## Elastic constant C44, maximum zone-centre phonon frequency without LO shift and Poisson's ratio of crystals of space group P6_3/mmc: calculated values

This table contains 9 crystals of space group P6_3/mmc. For each, the elastic constant C44, maximum zone-centre phonon frequency without LO shift and Poisson's ratio were calculated with MACE-MPA-0 in MACE.

| crystal | C44 (GPa) | max. phonon at Γ, no LO shift (cm⁻¹) | Poisson's ratio |
|---|---|---|---|
| ScAuSn | 47 | 197.4 | 0.312 |
| Cr2AlGe | 33 | 220.0 | 0.346 |
| Zn4Ga2O7 | 46 | 608.7 | 0.359 |
| Zn4AlGaO7 | 48 | 611.7 | 0.355 |
| Sn | 17 | 164.3 | 0.320 |
| GdTlHg | 23 | 115.5 | 0.303 |
| GdCdHg | 26 | 136.1 | 0.267 |
| VCoGe | 40 | 228.3 | 0.365 |
| GdZnTl | 41 | 164.4 | 0.220 |

In most cases, a higher maximum zone-centre phonon frequency without LO shift goes with a higher Poisson's ratio. Zn4AlGaO7 and VCoGe depart from this tendency. The maximum zone-centre phonon frequency without LO shift of Zn4AlGaO7 is higher (611.7 cm⁻¹ against 228.3 cm⁻¹), but its Poisson's ratio is lower (0.355 against 0.365). The comparison of GdZnTl with GdTlHg gives a further exception. Although the maximum zone-centre phonon frequency without LO shift of GdZnTl is higher (164.4 cm⁻¹ against 115.5 cm⁻¹), its Poisson's ratio is lower than that of GdTlHg (0.220 against 0.303).